For 18 crystals of 5 elements, the mean nearest-neighbour distance and density were calculated at the PBE+D3(BJ) level using GPAW 26.7.0. The results are collected in the following table. The mean atomic mass column is derived from the formula of each crystal, not calculated.

| crystal | structure | mean nearest-neighbour distance (Å) | density (g/cm³) | mean atomic mass (u) |
|---|---|---|---|---|
| Cs2InAgBr2Cl4 | I4/mmm | 2.837 | 4.29 | 79.01 |
| Al5Ga2InTe3Se5 | Pm | 2.510 | 4.43 | 72.93 |
| TiVWMoS8 | Pmm2 | 2.380 | 5.09 | 52.92 |
| ZrNbSn4Se6S6 | P3m1 | 2.618 | 5.35 | 73.62 |
| ZrHf2TiBr4N4 | Fmm2 | 2.274 | 5.91 | 72.64 |
| In3Sb3Te4SeS4 | Cm | 2.740 | 5.95 | 95.16 |
| TiNbReWS8 | Pmm2 | 2.410 | 6.04 | 63.94 |
| NbReWSnS8 | Pmm2 | 2.442 | 6.16 | 69.85 |
| ScBi2SbTe3S3 | Cm | 2.752 | 6.36 | 106.37 |
| NbReWMoS8 | Pmm2 | 2.403 | 6.57 | 67.95 |
| TaMo2SnSe6S2 | P-6m2 | 2.574 | 6.93 | 85.79 |
| Bi4AsTe2Se2Br | Cm | 2.905 | 7.68 | 140.39 |
| PtSnTe2SeS | P3m1 | 2.687 | 7.97 | 113.34 |
| NbWTe2SeS | P3m1 | 2.585 | 8.15 | 107.16 |
| Ta2ReMoTe4S4 | Pm | 2.514 | 8.47 | 106.89 |
| W2Mo2Te3Se4S | Pm | 2.543 | 8.49 | 107.53 |
| WMoTe2SeS | P3m1 | 2.558 | 8.52 | 107.67 |
| PdPtTe2SeS | Pm | 2.544 | 8.87 | 111.29 |

The largest mean nearest-neighbour distance in the table belongs to Bi4AsTe2Se2Br, with 2.905 Å. The smallest belongs to ZrHf2TiBr4N4, with 2.274 Å. The mean nearest-neighbour distance and the mean atomic mass tend to rise together: where the mean nearest-neighbour distance is larger, the mean atomic mass is usually higher too. The trend does not hold for every pair. Cs2InAgBr2Cl4 has the larger mean nearest-neighbour distance (2.837 Å against 2.544 Å), yet its mean atomic mass is lower than that of PdPtTe2SeS (79.01 u against 111.29 u).